The table lists the mean nearest-neighbour distance and work function of 11 films with (010) faces. All values were calculated with LDA in SIESTA.

| crystal | crystal structure | film | mean nearest-neighbour distance (Å) | work function (eV) |
|---|---|---|---|---|
| NiPtSi2(010) | Pmc2_1 | 17.6 Å | 2.303 | 4.8 |
| Al2GeSn3(010) | – | 8 Å, Al at the surface | 2.735 | 4.0 |
| GeSn(010) | – | 8 Å, Ge at the surface | 2.701 | 4.3 |
| VNi2(010) | Immm | 3.5 Å | 2.355 | 4.6 |
| IrWO4(010) | Cmmm | 10.0 Å | 1.942 | 4.7 |
| Cu2GeSe3(010) | Imm2 | 5.9 Å | 2.338 | 5.0 |
| TiAl2(010) | Cmmm | 6.0 Å | 2.695 | 4.2 |
| Hf4ZnSn(010) | C2/m | 7.3 Å | 2.847 | 3.5 |
| Ga2GeSn3(010) | – | 8 Å, Ga at the surface | 2.699 | 4.1 |
| Ga(010) | Cmce | 11.5 Å | 2.564 | 4.6 |
| TiNiGe2(010) | Pmn2_1 | 11.5 Å | 2.445 | 4.1 |

The mean nearest-neighbour distance ranges from 1.942 Å for IrWO4(010) to 2.847 Å for Hf4ZnSn(010). Crystals with a larger work function tend to have a smaller mean nearest-neighbour distance. GeSn(010) and TiNiGe2(010) go against this trend. The work function of GeSn(010) is larger (4.3 eV against 4.1 eV). Yet its mean nearest-neighbour distance is larger: 2.701 Å against 2.445 Å. Cu2GeSe3(010) and IrWO4(010) form another counterexample. The work function of Cu2GeSe3(010) is larger (5.0 eV against 4.7 eV), while its mean nearest-neighbour distance is larger (2.338 Å against 1.942 Å).